The table lists 9 crystals of three elements. For each, it gives the volume per atom, formation energy and net spin moment per atom. All values were calculated with PBE in VASP.

| crystal | volume per atom (Å³) | formation energy (eV/atom) | net moment per atom (μB) |
|---|---|---|---|
| Fe2NiPt3 (P2/m) | 13.8 | -0.194 | 1.295 |
| KIn2Co4 (I4/mcm) | 18.8 | 0.215 | 0.742 |
| Mg2In7Co11 (P2/m) | 15.8 | 0.128 | 0.662 |
| CdIrO3 (Cmcm) | 11.8 | -0.771 | 0.143 |
| Sr3CoC7 (Cmcm) | 15.2 | 0.268 | 0.116 |
| V3Ga2In (Pbcm) | 15.6 | 0.038 | 0.088 |
| Zr9Co2As4 (P4/mbm) | 18.9 | -0.824 | 0.000 |
| Y5GaNi5 (Cmcm) | 19.5 | -0.493 | 0.000 |
| Ca4Mn4P3 (Cmcm) | 19.1 | -0.446 | 0.000 |

The volume per atom and the net spin moment per atom tend to move in opposite directions. A larger volume per atom usually comes with a smaller net spin moment per atom. Not every pair fits. KIn2Co4 has the larger volume per atom, 18.8 Å³ compared with 15.2 Å³ for Sr3CoC7. Its net spin moment per atom, 0.742 μB, is larger than the 0.116 μB of Sr3CoC7.